Let me start with what is in the table: 9 crystals of space group P4/mmm that contain fluorine and their density, band gap and lattice parameter a, each value from a GPAW calculation with WC.

| crystal | density (g/cm³) | band gap (eV) | a (Å) |
|---|---|---|---|
| SrCaF4 | 3.856 | 7.0 | 3.9495 |
| BaSrF4 | 4.704 | 6.6 | 4.2056 |
| SrMgF4 | 4.011 | 5.8 | 3.7553 |
| SrCdF4 | 5.304 | 4.0 | 3.9310 |
| HfSF2 | 5.005 | 1.5 | 4.1338 |
| ZrSF2 | 3.205 | 1.2 | 4.1458 |
| TiSF2 | 2.812 | 0.2 | 3.8871 |
| SnSF2 | 3.729 | 0.0 | 4.1878 |
| CuSnPF | 5.703 | 0.0 | 3.8894 |

Of all the crystals here, BaSrF4 gives the largest lattice parameter a, 4.2056 Å, and SrMgF4 the smallest lattice parameter a, 3.7553 Å. Sorting these crystals by density tells us nothing clear about their lattice parameter a. If we take just the 4 crystals that contain sulfur, their lattice parameter a averages 4.0886 Å, against 3.9462 Å for the other crystals. Look at this series, where one element moves down its group and nothing else changes: TiSF2 3.8871 Å, ZrSF2 4.1458 Å, HfSF2 4.1338 Å. The lattice parameter a goes up at some steps and down at others.